**Volume per atom, effective electron mass and band gap calculated for crystals of space group C2**

For 10 crystals of space group C2, the volume per atom, effective electron mass and band gap were calculated with r2SCAN using the unnamed plane-wave code, and the results are collected in the table.

```
crystal,volume per atom (Å³),electron mass (mₑ),band gap (eV)
ScInGe2O7,12.7,0.387,3.7
Ca3Mg3N4,15.1,0.205,1.2
Lu4SO5,15.2,0.389,4.1
Ga4Cu2P2Se3S,20.7,0.116,0.6
MgCdSi2As2P2,22.3,0.416,1.6
Rb4Ni3Pd3S8,23.7,1.046,1.1
Mg2GeSnAs2P2,24.8,0.144,1.5
In2Au2SeS3,25.5,0.507,1.7
GeSn3S8,27.8,0.401,2.5
Zr4Se7S,33.7,0.943,1.9
```

The effective electron mass did not follow the band gap in any clear way across these crystals. Lu4SO5 gave the largest band gap of all the crystals listed (4.1 eV), and Ga4Cu2P2Se3S gave the smallest band gap (0.6 eV). Splitting the table gave a mean band gap of 1.2 eV for the 3 crystals that contain phosphorus and of 2.3 eV for the rest.